The table below lists the mean nearest-neighbour distance and formation energy of 12 crystals of space group Amm2. I calculate all values with PBE in VASP.

```
crystal      mean nearest-neighbour distance (Å)  formation energy (eV/atom)
Sc3Zr3FeTe2                               2.8225                      −0.580
WSiGe                                     2.6378                      −0.100
Ag2Au2TeSe                                2.6002                       0.004
Cd3CoSeS3                                 2.4654                      −0.431
ZrHfS3O                                   2.3271                      −1.901
Zr3Hf3C2N4                                2.2830                      −1.539
NaBSe2                                    2.1965                      −0.408
Nb7WCN5                                   2.1631                      −0.829
Sc6Al3InN10                               2.1340                      −1.349
RbLuTi2O6                                 1.9953                      −2.948
NbW2O8                                    1.9141                      −2.283
WMoO5                                     1.9103                      −2.024
```

Crystals with a higher formation energy mostly have a larger mean nearest-neighbour distance as well, though not without exception. Against this tendency, Nb7WCN5 has a higher formation energy than ZrHfS3O (−0.829 eV/atom against −1.901 eV/atom) and yet a smaller mean nearest-neighbour distance (2.1631 Å against 2.3271 Å).